Computed minimum direct gap and effective electron mass of crystals of space group P-43m

For 7 crystals of space group P-43m, I calculated the minimum direct gap and effective electron mass with mBJ, using VASP 6.6.1. The values are collected below. The geometries used here come from an earlier relaxation with PBEsol. Note that the mean atomic mass column comes from the chemical formula, not from the calculations.

```
crystal   mean atomic mass (u)  minimum direct gap (eV)  electron mass (mₑ)
Zn3CdO4                     47                      2.1                0.31
Mg3CdSe4                    63                      3.3                0.25
Al4Sb3As                    69                      1.6                0.21
Mg3HgSe4                    74                      2.4                0.23
Mg3PbSe4                    74                      2.6                0.65
Cs4SnS4                     87                      3.4                2.12
Cd4Te3Se                   114                      1.7                0.15
```

On the whole, the minimum direct gap follows the effective electron mass: where the effective electron mass is larger, the minimum direct gap is usually larger too. Compare Zn3CdO4 with Mg3CdSe4. The effective electron mass is 0.31 mₑ for Zn3CdO4 and 0.25 mₑ for Mg3CdSe4, so it is larger for Zn3CdO4, yet the minimum direct gap of Zn3CdO4, 2.1 eV, is smaller than the 3.3 eV of Mg3CdSe4. Al4Sb3As shows the smallest minimum direct gap (1.6 eV), and Cs4SnS4 the largest (3.4 eV).